### Computed Young's modulus and mean nearest-neighbour distance of selected crystals of two elements

This table contains calculated values of Young's modulus and mean nearest-neighbour distance for 14 crystals of two elements. All calculations were done in UPET 0.3.1 using PET-OMAD-S.

```
crystal	structure	Young's modulus (GPa)	mean nearest-neighbour distance (Å)
TiSi2	Fddd	245.19	2.524
MgW2	cubic Laves	218.96	2.810
CaB6	Pm-3m	188.01	1.860
AuPt	WC type	131.28	2.773
CdPt2	cubic Laves	130.04	2.781
Ti3Al	Cu3Au type	117.64	2.834
SiGe2	Imm2	107.75	2.405
Pd2Si	antifluorite	97.93	2.447
HfTi	P4/mmm	74.38	2.962
Ta3V	Fm-3m	66.25	2.782
BaBi3	Cu3Au type	53.37	3.578
CsF	rock salt	29.07	2.973
YSn3	Cu3Au type	25.98	3.285
TlCl	rock salt	16.78	3.165
```

The largest mean nearest-neighbour distance in the table is that of BaBi3, 3.578 Å, and the smallest is that of CaB6, 1.860 Å. For most crystals in the table, a larger mean nearest-neighbour distance corresponds to a lower Young's modulus. The trend is broken by MgW2 and SiGe2. With 2.810 Å, MgW2 has a larger mean nearest-neighbour distance than SiGe2 with 2.405 Å, but the Young's modulus of MgW2 (218.96 GPa) is higher than that of SiGe2 (107.75 GPa). The same kind of exception occurs for CdPt2 and Pd2Si. Although CdPt2 has the larger mean nearest-neighbour distance of the two (2.781 Å against 2.447 Å), its Young's modulus is higher: 130.04 GPa against 97.93 GPa. MgW2 and Ta3V have nearly the same mean nearest-neighbour distance (2.810 Å and 2.782 Å) but clearly different Young's moduli (218.96 GPa and 66.25 GPa).